The values of density, formation energy and effective electron mass shown here for 11 crystals of four elements come from rVV10 calculations carried out in the unnamed code. The mean atomic mass depends only on the formula, so it is not an outcome of the calculations.

| crystal | density (g/cm³) | formation energy (eV/atom) | mean atomic mass (u) | electron mass (mₑ) |
|---|---|---|---|---|
| SnH9C3I (P2_1/m) | 2.6 | −0.207 | 20.8 | 0.755 |
| Cr2SiGeTe6 (R3) | 5.6 | −0.114 | 97.0 | 0.919 |
| AlGa2BP4 (Pmm2) | 2.8 | 0.129 | 37.6 | 0.333 |
| ScPbPI2 (P-6m2) | 4.6 | −0.680 | 107.4 | 0.870 |
| WMo3Te4Se4 (Imm2) | 7.5 | −0.337 | 108.2 | 0.562 |
| GeSnBi4Te8 (C2/m) | 7.0 | −0.219 | 146.3 | 0.118 |
| Pb4TeSeS2 (Pm) | 7.4 | −0.545 | 137.4 | 0.256 |
| RbKAl2Br8 (Cmmm) | 3.5 | −1.471 | 68.1 | 0.306 |
| Ba3HfTi2O9 (Cmm2) | 6.6 | −3.420 | 55.3 | 0.709 |
| Si3Ge2SnC6 (P-62m) | 3.6 | 0.665 | 35.0 | 0.460 |
| MgGe2SnO4 (Amm2) | 4.4 | −1.567 | 44.0 | 0.544 |

WMo3Te4Se4 has the highest density in the table, at 7.5 g/cm³, while SnH9C3I has the lowest density, at 2.6 g/cm³. Crystals with a higher density mostly show a higher mean atomic mass as well, with some exceptions.

This does not hold for WMo3Te4Se4 and GeSnBi4Te8. The density of WMo3Te4Se4 is higher (7.5 g/cm³ against 7.0 g/cm³), but its mean atomic mass of 108.2 u is lower than the 146.3 u of GeSnBi4Te8. GeSnBi4Te8 is less dense than WMo3Te4Se4 despite its heavier atoms. This is because each atom occupies more space: 34.74 Å³ against 24.03 Å³. Averaged over the 4 entries that contain tellurium, the density comes to 6.9 g/cm³, against 4.0 g/cm³ for the remaining crystals.